Calculated Fermi velocity and density of states near the Fermi level of crystals of three elements

The Fermi velocity and density of states near the Fermi level listed here for 16 crystals of three elements are calculated values (SCAN, GPAW). Before the property calculations, each structure was relaxed with r2SCAN. The mean atomic mass is not a calculated result but follows from the formula.

```
crystal                mean atomic mass (u)  mean Fermi velocity (×10⁵ m/s)  DOS within 0.2 eV of the Fermi level (states/eV per atom)
Li2AlRh (F-43m)                        35.9                           8.250                                                        0.3
MoSiC2 (P3m1)                          37.0                           3.655                                                        0.3
NbMoC2 (P4/mmm)                        53.2                           6.919                                                        0.5
BaAlSi (P-6m2)                         64.1                           4.892                                                        0.5
LiPd2Ge (Heusler)                      73.1                           7.603                                                        0.4
ZrWC2 (Pmm2)                           74.8                           3.058                                                        0.7
LiPtSi (half-Heusler)                  76.7                           8.617                                                        0.4
LiIn2Ge (Heusler)                      77.3                           6.852                                                        0.5
CuRuMo2 (P4mm)                         89.1                           2.767                                                        0.9
HfTaC2 (R-3m)                          95.9                           7.741                                                        0.3
ZnPtSi (half-Heusler)                  96.2                          10.511                                                        0.4
In2TeS (R-3m)                          97.3                           7.117                                                        0.5
HfWN2 (P-6m2)                          97.6                           2.897                                                        0.2
ZnPbSe2 (P4mm)                        107.6                           5.317                                                        0.2
ZnPbTe2 (R-3m)                        131.9                           5.905                                                        0.2
HfNbRe2 (C2/m)                        161.0                           6.447                                                        0.5
```

No consistent trend links Fermi velocity and density of states near the Fermi level in these data.